Here we have 8 crystals of space group C2/c. Their net spin moment per atom and volume per atom were computed with PBEsol, using VASP 6.6.1.

| crystal | net moment per atom (μB) | volume per atom (Å³) |
|---|---|---|
| KFeTe2 | 0.0 | 30.641 |
| Fe4B3 | 0.9 | 8.269 |
| La2FeCoO6 | 0.4 | 11.082 |
| Fe2Pd | 1.9 | 12.651 |
| KCoSe2 | 0.0 | 23.888 |
| Co2Te3O8 | 0.5 | 13.864 |
| KFeSe2 | 0.0 | 25.659 |
| KFeS2 | 0.0 | 22.805 |

The 4 crystals that contain potassium have a mean net spin moment per atom of 0.0 μB, and the others one of 0.9 μB. As a rule, crystals with a larger volume per atom here have a smaller net spin moment per atom, though not every pair follows it. The tendency does not hold for Fe2Pd and Fe4B3. The volume per atom is 12.651 Å³ for Fe2Pd and 8.269 Å³ for Fe4B3, while the net spin moment per atom is 1.9 μB and 0.9 μB respectively, so the net spin moment per atom of Fe2Pd is larger.